## Computed elastic constant C13 and minimum direct gap of crystals that contain selenium

The table lists elastic constant C13 and minimum direct gap for 9 crystals that contain selenium, all calculated with revPBE+D3(BJ) in SIESTA 5.4.2.

```
crystal     structure  C13 (GPa)  minimum direct gap (eV)
SrMgTeSe          R3m         32                      2.2
CaMgTeSe          R3m         35                      2.3
Ga2SeS          P-3m1         13                      1.2
Mg3Se2S         I-4m2         47                      3.0
CdSe         wurtzite         41                      0.9
ZnCd2Te2Se       P3m1         37                      0.7
Zn3Se2S         I-4m2         55                      1.8
Cd3Se2S         I-4m2         49                      1.0
In2SeS          P-3m1         20                      0.6
```

Looking down the elastic constant C13 column, the values run from 13 GPa for Ga2SeS to 55 GPa for Zn3Se2S. Knowing the elastic constant C13 of a crystal here says little about its minimum direct gap.